Here we have 10 single layers, and for each one the minimum direct gap and mean nearest-neighbour distance were calculated with r2SCAN, using VASP 6.6.1.

| crystal | minimum direct gap (eV) | mean nearest-neighbour distance (Å) |
|---|---|---|
| B2PN | 2.14 | 1.56 |
| W3MoSeS7 | 1.80 | 2.42 |
| GeSnSe3S | 0.70 | 2.55 |
| Sn2SeS | 1.42 | 2.61 |
| Sb2Se3 | 1.16 | 2.66 |
| Zr2HfSe6 | 1.55 | 2.68 |
| Tl2Pt4Bi3Br3 | 1.53 | 2.71 |
| GeSb2Se4 | 0.51 | 2.77 |
| GeI2 | 2.78 | 3.02 |
| SnBi2Te4 | 1.06 | 3.11 |

Of all the crystals here, the minimum direct gap is largest for GeI2 (2.78 eV) and smallest for GeSb2Se4 (0.51 eV). If you try to line up the minimum direct gaps against the mean nearest-neighbour distances, no clear pattern comes out for these crystals. Of the crystals here, 6 contain selenium. Their mean minimum direct gap is 1.19 eV, against 1.88 eV for the others.